**Calculated band gap and effective electron mass across crystals of space group P3m1 that contain sulfur**

This table gathers 8 crystals of space group P3m1 that contain sulfur and gives the band gap and effective electron mass of each, as r2SCAN predicts them in Quantum ESPRESSO 7.5. All calculations start from crystal structures that PBE has already relaxed.

```
crystal	band gap (eV)	electron mass (mₑ)
Sc2CS	1.542	1.192
MgZn2CdS4	2.034	0.197
ZnHgS2	0.618	0.087
Zn3HgS4	1.102	0.150
Zn2CdHgS4	0.940	0.128
Li4S3O	0.855	0.574
ScCuS2	1.202	0.817
Cd2HgS3	0.544	0.071
```

Crystals with a larger effective electron mass mostly have a larger band gap as well. The trend does not hold for Li4S3O and Zn3HgS4. The effective electron mass of Li4S3O (0.574 mₑ) exceeds that of Zn3HgS4 (0.150 mₑ), while the band gap of Li4S3O (0.855 eV) is smaller than the 1.102 eV of Zn3HgS4. A further counterexample comes from ScCuS2 and MgZn2CdS4. ScCuS2 carries the larger effective electron mass (0.817 mₑ against 0.197 mₑ), and still its band gap comes out smaller, at 1.202 eV compared with 2.034 eV for MgZn2CdS4. Split the table in two: 4 crystals contain mercury and average a band gap of 0.801 eV, and the remaining ones average 1.408 eV. The band gap ranges from 0.544 eV for Cd2HgS3 up to 2.034 eV for MgZn2CdS4.